Table of effective electron mass and band gap for crystals of space group Amm2

For 6 crystals of space group Amm2, the table gives the effective electron mass and band gap as calculated with GLLB-SC in GPAW. The crystal structures had been relaxed beforehand with HSE06. No calculation is needed for the mean atomic mass, which follows from the formula.

```
crystal    electron mass (mₑ)  band gap (eV)  mean atomic mass (u)
BaTiO3                    1.0          4.465                  46.6
Al3InP4                   0.3          2.492                  40.0
B8SbAsP6                  0.3          1.534                  29.3
Li8SnPbO8                 0.7          4.129                  28.3
Li8ZrSnO8                 0.8          6.237                  21.9
Li8SiSnO8                 0.8          6.463                  18.4
```

Crystals with a larger effective electron mass tend to have a larger band gap as well. A counterexample is BaTiO3, whose effective electron mass of 1.0 mₑ is larger than the 0.8 mₑ of Li8SiSnO8, while its band gap, 4.465 eV, is smaller than the 6.463 eV found for Li8SiSnO8.